# Comparison of Young's modulus, elastic constant C13 and density across crystals that contain zirconium

This page collects the Young's modulus, elastic constant C13 and density of 18 crystals that contain zirconium, as calculated with PET-OMat-S in UPET.

```
crystal     structure  Young's modulus (GPa)  C13 (GPa)  density (g/cm³)
ZrHf2WO8        P-4m2                 246.65         60             9.49
ZrTaC2          P-3m1                 437.70        153            10.18
Zr8N5           P-4m2                 212.49         98             6.80
Zr2FeCu3         R-3m                 115.48         83             8.03
Zr5Si2C3         R-3m                 235.35        100             5.82
Zr2AgC       P6_3/mmc                 118.24         71             7.20
ZrCrCN         P4/mmm                 329.13         91             6.28
CsYZr2O6       P4/mmm                 182.28         81             5.75
Zr2Ta3           R-3m                  50.20        113            12.17
BaZrFe2O6      P4/mmm                 145.50         82             6.00
ZrWSe8           P422                  85.85         13             6.53
ZrRu2Si2       I4/mmm                 204.72        134             7.39
Zr3Hf2CN4        I4mm                 359.58        108             9.56
ZrO2         P4_2/nmc                 156.90         56             5.90
Cs2BaZrS4       P-3m1                  30.54         13             4.09
Zr4HfC2N3        R-3m                 365.45        140             8.14
ZrHfTi2Cr8       P3m1                 145.98        139             7.62
ZrWN2           P-3m1                 476.29        176            11.25
```

There is a general tendency here: where the density is higher, the elastic constant C13 is usually higher as well. This does not hold for ZrHf2WO8 and Zr5Si2C3. The density of ZrHf2WO8 is higher (9.49 g/cm³ against 5.82 g/cm³), but its elastic constant C13 of 60 GPa is lower than the 100 GPa of Zr5Si2C3.